### Crystals that contain gallium compared by elastic constant C44, elastic constant C12, Young's modulus and formation energy

Calculations with PET-OMat-S+D3(BJ), run in UPET, supplied the elastic constant C44, elastic constant C12, Young's modulus and formation energy of the 14 crystals that contain gallium collected in the table below.

| crystal | structure | C44 (GPa) | C12 (GPa) | Young's modulus (GPa) | formation energy (eV/atom) |
|---|---|---|---|---|---|
| Ga8Te2SeS5 | P3m1 | 8.7 | 23.4 | 45.3 | −0.547 |
| GaTlS2 | P-6m2 | 9.2 | 24.9 | 43.0 | −0.414 |
| GaInSe3 | R3m | 9.8 | 32.6 | 45.9 | −0.523 |
| AlGaIn2S6 | R3 | 19.6 | 72.2 | 74.0 | −0.764 |
| Ga5InSb3As3 | P3m1 | 24.9 | 39.9 | 75.7 | −0.137 |
| Al4Ga2Sb4AsP | P3m1 | 27.5 | 38.3 | 79.8 | −0.155 |
| Ga5InAs6 | P3m1 | 28.9 | 44.9 | 87.0 | −0.249 |
| AlGa4InAs6 | R3 | 30.1 | 46.0 | 90.4 | −0.276 |
| GaIn2As3 | I-4m2 | 37.0 | 26.3 | 71.0 | −0.191 |
| AlGa7As6P2 | R3 | 46.1 | 43.3 | 112.1 | −0.218 |
| Ga3InP4 | P-4m2 | 54.3 | 29.3 | 106.7 | −0.334 |
| Al2GaAsP2 | I-4m2 | 58.3 | 31.1 | 113.9 | −0.458 |
| GaP | zinc blende | 65.8 | 58.6 | 127.2 | −0.405 |
| Ga2InN3 | P3m1 | 71.3 | 88.8 | 211.2 | −0.359 |

Of all the crystals listed, Ga2InN3 has the highest Young's modulus, namely 211.2 GPa, and GaTlS2 the lowest, namely 43.0 GPa. Broadly speaking, a higher Young's modulus goes hand in hand with a higher elastic constant C44 in this table. The trend does not always hold. Al4Ga2Sb4AsP has a higher Young's modulus than GaIn2As3 (79.8 GPa against 71.0 GPa), yet its elastic constant C44 is lower: 27.5 GPa compared with 37.0 GPa. Averaged over the 3 crystals that contain sulfur, the Young's modulus comes to 54.1 GPa. The remaining crystals average 101.9 GPa.